### Table of density and formation energy for crystals of space group P-6m2 that contain oxygen

The table listed the density and formation energy of 12 crystals of space group P-6m2 that contain oxygen, calculated with PBEsol in VASP.

\begin{tabular}{lrr}
\hline
crystal & density (g/cm³) & formation energy (eV/atom) \\
\hline
Lu4P2O3 & 9.1 & -2.5316 \\
Nb4Sb2O & 8.2 & -0.4508 \\
Li2HfMoO4 & 7.6 & -2.2425 \\
CaPbO2 & 7.5 & -1.9234 \\
La2MoN2O2 & 7.0 & -1.7524 \\
LuY2ScO6 & 5.9 & -3.6147 \\
La4P2O3 & 5.8 & -2.4015 \\
Li2ZrMoO4 & 5.6 & -2.2340 \\
Li2TiMoO4 & 5.2 & -2.3011 \\
Cs6CuAuO2 & 4.9 & -0.5961 \\
Al2CdSiO6 & 4.3 & -2.0178 \\
TiGeO4 & 2.3 & -2.3535 \\
\hline
\end{tabular}

No clear relation between the density and the formation energy appeared in this table. The highest density was calculated for Lu4P2O3, at 9.1 g/cm³, and the lowest density for TiGeO4, at 2.3 g/cm³.